Calculated density of states near the Fermi level, longitudinal speed of sound and shear modulus for crystals of space group Pmmm

Below are density of states near the Fermi level, longitudinal speed of sound and shear modulus of 12 crystals of space group Pmmm. All values come from PBEsol calculations in the unnamed plane-wave code.

| crystal | DOS within 0.2 eV of the Fermi level (states/eV per atom) | longitudinal speed of sound (km/s) | shear modulus (GPa) |
|---|---|---|---|
| TiTaAl2 | 0.63 | 5.702 | 71 |
| AlIrWMo | 0.48 | 5.398 | 108 |
| AlFeNiIr | 0.87 | 5.415 | 83 |
| CoNiMo2 | 0.77 | 6.568 | 125 |
| MnAlNiRh | 0.39 | 6.015 | 74 |
| ZrHfTi2N4 | 0.40 | 7.918 | 178 |
| TiPtSi2 | 0.54 | 5.134 | 43 |
| Zn2NiCu | 0.40 | 5.024 | 52 |
| MnAlNiAu | 0.80 | 4.833 | 62 |
| Nb3AgPtW3 | 0.97 | 4.735 | 60 |
| RhIrWMo | 0.49 | 5.930 | 186 |
| TiCu2Mo | 0.98 | 5.590 | 61 |

In most cases, the shear modulus increases as the longitudinal speed of sound does. Against this tendency, TiTaAl2 has a higher longitudinal speed of sound than AlIrWMo (5.702 km/s against 5.398 km/s) and still a lower shear modulus (71 GPa against 108 GPa). Averaged over the 3 crystals that contain iridium, the shear modulus is 126 GPa. For the rest it is 81 GPa.